**Calculated maximum atomic spin moment and work function for films that contain manganese**

The table below lists maximum atomic spin moment and work function for 11 films that contain manganese, all calculated with LDA in GPAW 26.7.0.

| crystal | crystal structure | film | max. spin moment of an atom (μB) | work function (eV) |
|---|---|---|---|---|
| MnRhP4(110) | P2/m | 9.7 Å | 0.4 | 5.3 |
| MnCo2Si(110) | Heusler | 7.8 Å | 3.1 | 5.1 |
| MnAl2Ni(110) | P4/mmm | 5.9 Å | 2.3 | 4.9 |
| MnPdGe(10-10) | P-62m | 16.0 Å | 3.2 | 4.8 |
| MnZn2Ni(110) | P4/mmm | 5.6 Å | 3.0 | 4.8 |
| Mn3P2Te(100) | – | 8 Å, Te at the surface | 2.4 | 4.7 |
| MnGa(110) | P4/mmm | 7.5 Å | 2.5 | 4.7 |
| Mn5Al2Ga3(110) | – | 9 Å, Al at the surface | 2.3 | 4.6 |
| MnSi(001) | P2_13 | 8.9 Å | 2.4 | 4.6 |
| MnW3(0001) | R-3m | 3.6 Å | 0.8 | 4.6 |
| MnGaSn(100) | P4/nmm | 4.0 Å | 2.6 | 4.5 |

Of all the crystals listed, MnPdGe(10-10) has the largest maximum atomic spin moment (3.2 μB) and MnRhP4(110) the smallest (0.4 μB). Knowing the work function of a crystal here tells you little about its maximum atomic spin moment.